**Overview of maximum zone-centre phonon frequency without LO shift, density, minimum optical phonon frequency and mean nearest-neighbour distance for crystals that contain silicon**

You'll find 7 crystals that contain silicon listed below together with their maximum zone-centre phonon frequency without LO shift, density, minimum optical phonon frequency and mean nearest-neighbour distance, each calculated with MACE-MPA-0 using MACE 0.3.16.

```
crystal      structure  max. phonon at Γ, no LO shift (cm⁻¹)  density (g/cm³)  min. optical phonon at Γ (cm⁻¹)  mean nearest-neighbour distance (Å)
Na6SiSe          P-6m2                                244.25             1.91                            57.24                               2.9406
CaIn2Si2          P4mm                                244.80             3.81                            73.12                               2.7994
Zr3Ti4VSi8        Pmm2                                371.85             4.88                           −80.76                               2.6017
SiGeSn4O8         P3m1                                824.42             4.98                          −152.05                               1.9519
YbSi              Cmcm                                359.17             7.36                            69.56                               2.7380
PdRuSiGe          P4mm                                313.73             8.84                           −32.11                               2.5508
Ni6Pt2Si3Ge       P3m1                                336.16            10.05                            42.40                               2.3944
```

The maximum zone-centre phonon frequency without LO shift ranges from 244.25 cm⁻¹ for Na6SiSe up to 824.42 cm⁻¹ for SiGeSn4O8. If you compare two crystals, the one with the larger mean nearest-neighbour distance usually has the lower maximum zone-centre phonon frequency without LO shift. The trend breaks down for Zr3Ti4VSi8 and Ni6Pt2Si3Ge. Although Zr3Ti4VSi8 has the larger mean nearest-neighbour distance of the two (2.6017 Å and 2.3944 Å), its maximum zone-centre phonon frequency without LO shift is higher than that of Ni6Pt2Si3Ge (371.85 cm⁻¹ and 336.16 cm⁻¹).

If you spot a minus sign among the phonon frequencies, that mode is imaginary, and it shows the structure is unstable in the form we've modelled.